**Calculated values of density of states near the Fermi level, defect formation energy and outward shift of the neighbours, point defects in crystals that contain silver**

The following 13 point defects in crystals that contain silver were calculated with PBE in VASP. The table gives their density of states near the Fermi level, defect formation energy and outward shift of the neighbours.

| crystal | crystal structure | defect | DOS within 0.4 eV of the Fermi level (states/eV per atom) | defect formation energy (eV) | mean outward shift of neighbours (Å) |
|---|---|---|---|---|---|
| Zr3Ag4Ge2 | P-62m | Ag vacancy (9-fold site), cell of 26 atoms | 0.5 | 0.08 | -0.215 |
| CuAgAs2S2 | Pmn2_1 | Cu-on-Ag antisite, cell of 24 atoms | 0.1 | -0.24 | -0.182 |
| LiAlAg2 | Heusler | Ag vacancy, cell of 31 atoms | 0.3 | 0.93 | -0.078 |
| TiTaAl3Ag | Amm2 | Ta vacancy, cell of 35 atoms | 0.5 | 0.80 | -0.055 |
| AlAg | R-3m | Ag vacancy, cell of 31 atoms | 0.4 | 0.52 | -0.041 |
| ZnAg3 | Cmmm | Zn-on-Ag antisite (next to 10 Ag and 2 Zn), cell of 32 atoms | 0.3 | -0.10 | -0.022 |
| Ag3Sb | Pmm2 | Ag vacancy (site 3 of 3), cell of 31 atoms | 0.3 | 0.40 | -0.018 |
| Al4Ni2AgRu | R-3m | Ni vacancy, cell of 31 atoms | 0.3 | 1.29 | -0.007 |
| Ti2Ag | I4/mmm | Ag-on-Ti antisite, cell of 27 atoms | 0.8 | 0.62 | 0.014 |
| AgW3 | P2/m | Ag-on-W antisite (site 2 of 2), cell of 24 atoms | 0.6 | 1.64 | 0.027 |
| Ag5Pb2O6 | P-31m | Ag-on-Pb antisite, cell of 26 atoms | 0.2 | 2.95 | 0.028 |
| Ta2Nb2Al10CuAg | I4/mmm | Nb vacancy, cell of 31 atoms | 0.4 | 1.38 | 0.076 |
| Al3NiAg2 | P4/mmm | Ag-on-Ni antisite, cell of 24 atoms | 0.3 | 1.99 | 0.114 |

As a rule, the defect formation energy rises as the outward shift of the neighbours rises, although individual crystals deviate. The Ag vacancy in Ag3Sb is an exception to this: its outward shift of the neighbours is larger than that of the Ag vacancy in LiAlAg2 (-0.018 Å against -0.078 Å), yet its defect formation energy is lower (0.40 eV against 0.93 eV). The tendency also fails for the Zn-on-Ag antisite in ZnAg3 relative to the Ta vacancy in TiTaAl3Ag. The outward shift of the neighbours of the Zn-on-Ag antisite in ZnAg3 is larger (-0.022 Å compared with -0.055 Å), whereas its defect formation energy is lower, with -0.10 eV compared with 0.80 eV. The largest and smallest values of defect formation energy are found for the Ag-on-Pb antisite in Ag5Pb2O6 (2.95 eV) and the Cu-on-Ag antisite in CuAgAs2S2 (-0.24 eV) respectively.

For the energies below, the defects are neutral and the pure elements serve as the source and sink of atoms.